This table gives calculated minimum optical phonon frequency and elastic constant C11 for 7 crystals that contain magnesium. The calculations used RPBE and were run in SIESTA 5.4.2. Unlike the other columns, the mean atomic mass needs no calculation. The formula gives it.

| crystal | mean atomic mass (u) | min. optical phonon at Γ (cm⁻¹) | C11 (GPa) |
|---|---|---|---|
| MgAlHC (P4/mmm) | 16.08 | 197.0 | 268.79 |
| MgGeN2 (P3m1) | 31.24 | 157.2 | 200.09 |
| Lu2Mg9Sc (P-3m1) | 51.14 | 54.6 | 81.53 |
| Mg2Zn3Cd2Se7 (R3m) | 73.03 | 24.4 | 77.99 |
| MgSnAs2 (R3m) | 73.21 | 48.0 | 71.59 |
| MgCd3Se2S2 (P3m1) | 72.95 | 30.9 | 68.44 |
| MgHgTeSe (R3m) | 107.87 | 22.2 | 57.22 |

The elastic constant C11 is highest for MgAlHC (268.79 GPa) and lowest for MgHgTeSe (57.22 GPa). Crystals with a higher minimum optical phonon frequency tend to have a higher elastic constant C11 as well. MgSnAs2 and Mg2Zn3Cd2Se7 go against this. MgSnAs2 has the higher minimum optical phonon frequency (48.0 cm⁻¹ against 24.4 cm⁻¹), yet its elastic constant C11 is lower (71.59 GPa against 77.99 GPa). Averaged over the 3 crystals that contain selenium, the elastic constant C11 is 67.88 GPa. For the others it is 155.50 GPa.

Keep in mind that some of these crystals have only been described on paper. The calculations do not tell us whether all of them can be made.